Change in volume per atom and distance to the site's neighbours in a set of indium-doped crystals

Here we look at 6 indium-doped crystals. Their change in volume per atom and distance to the site's neighbours were calculated with PET-OMat-S, using UPET 0.3.1, and are given in the table.

```
crystal  crystal structure                      defect  change in volume (%)  mean distance to neighbours (Å)
MgZnO2              Pmc2_1  In-doped, cell of 32 atoms                  3.02                           2.1404
GeSn3O8                 P2  In-doped, cell of 24 atoms                  1.37                           2.1530
Mg3B2O6               Pnnm  In-doped, cell of 44 atoms                  1.81                           2.2095
BP             zinc blende  In-doped, cell of 54 atoms                  3.72                           2.3257
FeCo2Si            Heusler  In-doped, cell of 32 atoms                  2.61                           2.5749
ZnBeSe2              I-42d  In-doped, cell of 32 atoms                  1.89                           2.6405
```

The change in volume per atom ranges from 1.37 % for In-doped GeSn3O8 up to 3.72 % for In-doped BP. Knowing the change in volume per atom of a crystal in this table does not tell us much about its distance to the site's neighbours.